Calculated surface energy and mean nearest-neighbour distance for films with (001) faces

The surface energy and mean nearest-neighbour distance of 17 films with (001) faces were calculated with MACE-MPA-0, using MACE, and are given in the table.

```
crystal        crystal structure    film  surface energy (J/m²)  mean nearest-neighbour distance (Å)
WMo(001)                    Imma  17.8 Å                   3.06                                2.719
CoIr(001)                   C2/m  12.9 Å                   2.75                                2.541
Fe(001)                      bcc   5.7 Å                   2.52                                2.471
CrCoSi2(001)                P2_1  13.7 Å                   2.06                                2.321
HfC(001)               rock salt   7.0 Å                   1.99                                2.295
Co2SiGe(001)                P2_1  17.8 Å                   1.73                                2.311
LiAlO2(001)             P4_12_12  14.1 Å                   1.54                                1.794
PtSi(001)                   Pnma  11.9 Å                   1.39                                2.434
TiN(001)               rock salt  10.4 Å                   1.24                                2.056
TiWO4(001)                  P2/c   9.8 Å                   0.98                                1.915
TaP4(001)                   C2/c   8.3 Å                   0.97                                2.252
Ni3CuSn2(001)               Immm  12.8 Å                   0.83                                2.560
PdSi(001)                  P2_13   7.2 Å                   0.74                                2.486
NaLaO2(001)             I4_1/amd   5.7 Å                   0.53                                2.371
RbFeS2(001)                 C2/c   7.2 Å                   0.52                                2.434
AuSn4(001)                  Ccce  13.0 Å                   0.38                                2.837
Sn(001)                     Cmce   9.7 Å                   0.29                                3.119
```

Mean nearest-neighbour distance and surface energy are not clearly related here.